### Calculated values of change in volume per atom, distance to the site's neighbours and density of states near the Fermi level for point defects in crystals that contain niobium

The table reports change in volume per atom, distance to the site's neighbours and density of states near the Fermi level for 10 point defects in crystals that contain niobium. These values were not measured but calculated, with r2SCAN in VASP 6.6.1.

```
crystal     crystal structure                      defect  change in volume (%)  mean distance to neighbours (Å)  DOS within 0.4 eV of the Fermi level (states/eV per atom)
TiNbN2                   Pmm2                       25% C                 2.029                             2.21                                                       0.63
Nb2AlC                   R-3m                    14.3% Ga                −0.122                             3.05                                                       0.51
TiNb3Mo2C3               P3m1                     8.33% N                −0.157                             2.15                                                       0.50
Nb2CN                    P3m1                    16.7% Ta                −0.036                             2.21                                                       0.38
NbMoCN                   P3m1                    11.1% Sb                 2.350                             2.36                                                       0.38
TiNbAlC                 P-6m2  Sn-doped, cell of 32 atoms                 0.904                             2.99                                                       0.36
HfNbC2                  P-6m2   P-doped, cell of 36 atoms                 2.652                             2.48                                                       0.34
Ta2Nb2CN3                  Cm                      25% Bi                 6.037                             2.43                                                       0.34
Hf2TiNb3N6               P3m1  Se-doped, cell of 48 atoms                 2.998                             2.43                                                       0.31
TaNb5N6                   R32                      20% Bi                 7.161                             2.46                                                       0.30
```

Crystals with a higher density of states near the Fermi level tend to have a smaller change in volume per atom. Counter to the trend, TiNbN2 with 25% C shows a change in volume per atom of 2.029 %, which is larger than the −0.157 % found for TiNb3Mo2C3 with 8.33% N, even though TiNbN2 with 25% C has the higher density of states near the Fermi level (0.63 states/eV per atom against 0.50 states/eV per atom). Values of the change in volume per atom range from −0.157 % for TiNb3Mo2C3 with 8.33% N to 7.161 % for TaNb5N6 with 20% Bi. Averaged over the 6 crystals that contain nitrogen, the change in volume per atom is 3.423 %. For the other crystals, the average is 0.819 %.